For this report, 12 crystals of space group Immm were studied. Their densities of states near the Fermi level, as calculated with PBE in CP2K, are shown in the table. The crystal structures used here had been relaxed beforehand with a different method, r2SCAN. The mean atomic mass does not come from the calculations, since it is fixed by the chemical formula.

\begin{tabular}{lrr}
\hline
crystal & DOS within 0.2 eV of the Fermi level (states/eV per atom) & mean atomic mass (u) \\
\hline
Sr2CuO3 & 0.117 & 48 \\
Sr2PbO3 & 0.132 & 72 \\
HfTa4C5 & 0.264 & 96 \\
Zr2Hf3N5 & 0.296 & 79 \\
GaIn2S3 & 0.304 & 66 \\
GaIn2Se3 & 0.345 & 89 \\
GaIn2Te3 & 0.417 & 114 \\
Sr2CdPt2 & 0.440 & 136 \\
TaNb2N3 & 0.456 & 68 \\
Ti3Nb2N5 & 0.458 & 40 \\
Y2AlSi2 & 0.469 & 52 \\
TaNb2P3 & 0.639 & 77 \\
\hline
\end{tabular}

TaNb2P3 has the highest density of states near the Fermi level in the table (0.639 states/eV per atom), while the lowest density of states near the Fermi level belongs to Sr2CuO3 (0.117 states/eV per atom). In this table, there is no clear relation between the density of states near the Fermi level and the mean atomic mass.